### Crystals of space group Pmma that contain oxygen: calculated density and volume per atom

Using rigid-ion Morse within LAMMPS 22 Jul 2025, we calculated the density and volume per atom of 7 crystals of space group Pmma that contain oxygen. The results are collected in the table. The mean atomic mass is not a computed quantity but follows directly from the chemical formula.

```
crystal    density (g/cm³)  mean atomic mass (u)  volume per atom (Å³)
SrCaSn2O6              5.9                 46.11                  12.9
BaSrZr2O6              5.7                 50.34                  14.5
Sr2SiGeO6              5.7                 37.19                  10.8
Zr2TiSnO8              5.5                 39.75                  12.1
ZrGeO4                 5.1                 37.98                  12.4
SiGeO4                 2.4                 27.45                  18.9
ZrSiO4                 2.1                 30.55                  24.1
```

Crystals with a higher mean atomic mass tend to have a higher density. A counterexample is given by Zr2TiSnO8 and Sr2SiGeO6. With a mean atomic mass of 39.75 u, Zr2TiSnO8 exceeds Sr2SiGeO6 (37.19 u) in this respect, but its density, 5.5 g/cm³, is lower than the 5.7 g/cm³ found for Sr2SiGeO6. That Zr2TiSnO8 is less dense than Sr2SiGeO6 while having heavier atoms is explained entirely by its larger volume per atom, which is 12.1 Å³ for Zr2TiSnO8 and 10.8 Å³ for Sr2SiGeO6. The density ranges from 2.1 g/cm³ for ZrSiO4 to 5.9 g/cm³ for SrCaSn2O6.